### Calculated density of states near the Fermi level and change in volume per atom of point defects in crystals that contain cobalt

Listed below are 10 point defects in crystals that contain cobalt together with their density of states near the Fermi level and change in volume per atom. All values were calculated with PBE using VASP 6.6.1.

```
crystal	crystal structure	defect	DOS within 0.4 eV of the Fermi level (states/eV per atom)	change in volume (%)
TaCo2	cubic Laves	25% Mo	1.549	-1.240
TaNbCo4	F-43m	Mn-doped, cell of 24 atoms	1.476	0.505
Co	fcc	Ge-doped, cell of 27 atoms	1.144	0.577
CoSi2	fluorite	6.25% Ge	0.367	1.029
Mn3Co3Si2	R-3m	16.7% Cu	0.998	1.854
CoNi4Si10	I4/mmm	10% As	0.319	3.020
FeCoSi4	R-3m	Ga-doped, cell of 24 atoms	0.419	3.097
Fe2CoNi	Pmmm	25% Pt	0.992	3.207
CoNiSi4	Pmmn	Pt-doped, cell of 24 atoms	0.190	3.607
CoNi2Si6	P-3m1	Au-doped, cell of 36 atoms	0.272	3.614
```

The density of states near the Fermi level of TaCo2 with 25% Mo, 1.549 states/eV per atom, is the highest value in the table. At the other end, 0.190 states/eV per atom is obtained for Pt-doped CoNiSi4. When the crystals are compared by density of states near the Fermi level, those with the higher values are mostly found to have a smaller change in volume per atom. Fe2CoNi with 25% Pt and CoSi2 with 6.25% Ge go against this. Although the density of states near the Fermi level of Fe2CoNi with 25% Pt (0.992 states/eV per atom) is higher than that of CoSi2 with 6.25% Ge (0.367 states/eV per atom), a larger change in volume per atom is obtained for Fe2CoNi with 25% Pt: 3.207 % against 1.029 %. A mean density of states near the Fermi level of 0.427 states/eV per atom is found for the 6 crystals that contain silicon, compared with 1.290 states/eV per atom for the rest.